This table holds the minimum direct gap, minimum optical phonon frequency, maximum zone-centre phonon frequency without LO shift and mean nearest-neighbour distance of 6 crystals that contain magnesium. The numbers come from BLYP calculations run in SIESTA.

| crystal | structure | minimum direct gap (eV) | min. optical phonon at Γ (cm⁻¹) | max. phonon at Γ, no LO shift (cm⁻¹) | mean nearest-neighbour distance (Å) |
|---|---|---|---|---|---|
| Mg2FeH6 | Fm-3m | 1.97 | −189.6 | 1936 | 1.72 |
| MgSiN2 | R3m | 1.32 | 209.9 | 996 | 1.82 |
| MgNb2Pb3O9 | P-3m1 | 2.75 | −96.7 | 770 | 2.17 |
| Ba3MgNb2O9 | P-3m1 | 2.80 | 91.5 | 737 | 2.21 |
| MgZrN2 | P3m1 | 2.97 | 129.8 | 628 | 2.13 |
| LiMgP | P4/nmm | 1.99 | −110.8 | 378 | 2.54 |

The maximum zone-centre phonon frequency without LO shift spans from 378 cm⁻¹ for LiMgP to 1936 cm⁻¹ for Mg2FeH6. As a rule, a larger mean nearest-neighbour distance comes with a lower maximum zone-centre phonon frequency without LO shift. There may be exceptions. Compare MgNb2Pb3O9 (mean nearest-neighbour distance 2.17 Å, maximum zone-centre phonon frequency without LO shift 770 cm⁻¹) with MgZrN2 (mean nearest-neighbour distance 2.13 Å, maximum zone-centre phonon frequency without LO shift 628 cm⁻¹). MgNb2Pb3O9 has the larger mean nearest-neighbour distance, yet the higher maximum zone-centre phonon frequency without LO shift. A negative number in this table stands for an imaginary frequency. It means the structure is not stable in this form.